Results for films that contain titanium: net spin moment per atom, work function and density of states near the Fermi level

We calculate the net spin moment per atom, work function and density of states near the Fermi level of 6 films that contain titanium with RPBE in GPAW, and the table below gives the results. We relax the crystal structures with PBEsol before these calculations.

\begin{tabular}{lrrrrr}
\hline
crystal & crystal structure & film & net moment per atom (μB) & work function (eV) & DOS within 0.2 eV of the Fermi level (states/eV per atom) \\
\hline
TiAu(110) & Pmma & 6.1 Å & 0.347 & 3.8 & 1.0 \\
Ti2W3(110) & – & 11 Å, Ti at the surface & 0.184 & 4.3 & 1.1 \\
Zr5Ti3V2(100) & – & 8 Å, V at the surface & 0.349 & 3.3 & 1.2 \\
Ti2In3N5(110) & – & 8 Å, Ti at the surface & 0.097 & 3.3 & 0.5 \\
Ti3Nb3S2O10(100) & – & 10 Å, S at the surface & 0.070 & 5.2 & 0.5 \\
Ti3Nb3Se2O10(100) & – & 10 Å, Se at the surface & 0.068 & 4.9 & 0.5 \\
\hline
\end{tabular}

The net spin moment per atom is largest for Zr5Ti3V2(100), at 0.349 μB, and smallest for Ti3Nb3Se2O10(100), at 0.068 μB. As a tendency, the table pairs a higher density of states near the Fermi level with a larger net spin moment per atom. Ti2W3(110) and TiAu(110) go against this tendency. The density of states near the Fermi level of Ti2W3(110) is higher (1.1 states/eV per atom against 1.0 states/eV per atom), yet its net spin moment per atom is smaller (0.184 μB against 0.347 μB).